### Crystals that contain sodium compared by density and minimum optical phonon frequency

We calculate the density and minimum optical phonon frequency of 7 crystals that contain sodium. We use PET-MAD-S 1.6 and run the calculations in UPET 0.3.1. The table below shows the results.

| crystal | structure | density (g/cm³) | min. optical phonon at Γ (cm⁻¹) |
|---|---|---|---|
| NaBCl4 | Cmcm | 2.0 | 11 |
| RbNa3F4 | Cmmm | 3.2 | 58 |
| Na2SnAs2 | Ibam | 3.7 | -34 |
| NaScSn | half-Heusler | 4.0 | 110 |
| NaAsBrN | R3m | 4.6 | 59 |
| NaTlPb2I6 | P4/mmm | 4.7 | -85 |
| NaZnGa8 | C2/m | 5.5 | 14 |

We find no clear link between the density and the minimum optical phonon frequency in these crystals. NaScSn has the highest minimum optical phonon frequency in the table, at 110 cm⁻¹. NaTlPb2I6 has the lowest, at -85 cm⁻¹.

In this table, a negative frequency marks an imaginary phonon mode. Such a mode means the structure is not stable in this form.